Elastic constant C44 and bulk modulus of crystals that contain sulfur: calculated values

I calculated the elastic constant C44 and bulk modulus of 11 crystals that contain sulfur with PET-OMat-S+D3(BJ), using UPET, and the values are collected below.

```
crystal	structure	C44 (GPa)	bulk modulus (GPa)
LuScB2S6	R-3	34.0	75.01
Y2ZnS4	spinel	31.8	71.14
Zn2HgS3	R3m	23.6	68.11
Mg2SeS	P-4m2	23.1	53.58
ZrPt3S8	P-3m1	17.9	46.00
ZrSeS	P-3m1	15.5	38.98
Bi2S2O	P4/nmm	14.6	67.18
Sb2S3	P-3m1	14.1	38.80
GaIn3TeSeS2	P3m1	10.1	29.36
Al3Ga5Te2Se3S3	P3m1	9.8	31.07
Ga4Se3S	P3m1	8.7	32.05
```

As a tendency, I see a higher elastic constant C44 in the crystals whose bulk modulus is higher. This does not hold for Bi2S2O and ZrPt3S8. With 67.18 GPa against 46.00 GPa, Bi2S2O has the higher bulk modulus, yet its elastic constant C44 is lower: 14.6 GPa against 17.9 GPa. Ga4Se3S and GaIn3TeSeS2 are a further exception: Ga4Se3S has the higher bulk modulus (32.05 GPa against 29.36 GPa), yet its elastic constant C44 is lower than that of GaIn3TeSeS2 (8.7 GPa against 10.1 GPa).